The table lists density of states near the Fermi level and work function for 10 films with (110) faces, all calculated at the PBEsol level with GPAW 26.7.0. The crystal structures were relaxed beforehand with LDA.

| crystal | crystal structure | film | DOS within 0.2 eV of the Fermi level (states/eV per atom) | work function (eV) |
|---|---|---|---|---|
| SrMgScCd(110) | – | 8 Å, Sr at the surface | 1.208 | 3.2 |
| MnFe2Si(110) | Heusler | 5.8 Å | 1.101 | 4.9 |
| AlCo(110) | CsCl type | 5.9 Å | 0.840 | 4.9 |
| TiRu(110) | CsCl type | 6.4 Å | 0.715 | 4.7 |
| WAs(110) | I4_1md | 4.7 Å | 0.585 | 4.8 |
| HfC(110) | rock salt | 8.1 Å | 0.420 | 3.7 |
| ScSb(110) | rock salt | 10.2 Å | 0.369 | 4.3 |
| Cu(110) | fcc | 5.0 Å | 0.350 | 4.6 |
| TaC(110) | zinc blende | 8.4 Å | 0.344 | 4.2 |
| HgPd(110) | P4/mmm | 12.7 Å | 0.287 | 4.6 |

No clear relation between density of states near the Fermi level and work function shows up in this table.